For 10 crystals of space group P3m1 that contain nitrogen, the table gives density of states near the Fermi level and lattice parameter a. The values come from PBEsol calculations run in the unnamed plane-wave code.

| crystal | DOS within 0.2 eV of the Fermi level (states/eV per atom) | a (Å) |
|---|---|---|
| B4PN3 | 0.1 | 2.687 |
| HfTiNbN3 | 0.4 | 3.093 |
| In4PN3 | 0.1 | 3.659 |
| NbMo3CN3 | 0.3 | 2.872 |
| TaNb3CN3 | 0.3 | 3.177 |
| ZrMo3CN3 | 0.4 | 2.902 |
| TaMo3CN3 | 0.6 | 3.065 |
| Al4PN3 | 0.1 | 3.266 |
| ZrHfNbN3 | 0.3 | 3.170 |
| HfNbAlN3 | 0.2 | 3.059 |

The largest lattice parameter a in the table belongs to In4PN3, at 3.659 Å, and the smallest to B4PN3, at 2.687 Å. No clear trend links lattice parameter a to density of states near the Fermi level in this set. Close in lattice parameter a, at 3.065 Å and 3.059 Å, the crystals TaMo3CN3 and HfNbAlN3 are far apart in density of states near the Fermi level, at 0.6 states/eV per atom and 0.2 states/eV per atom.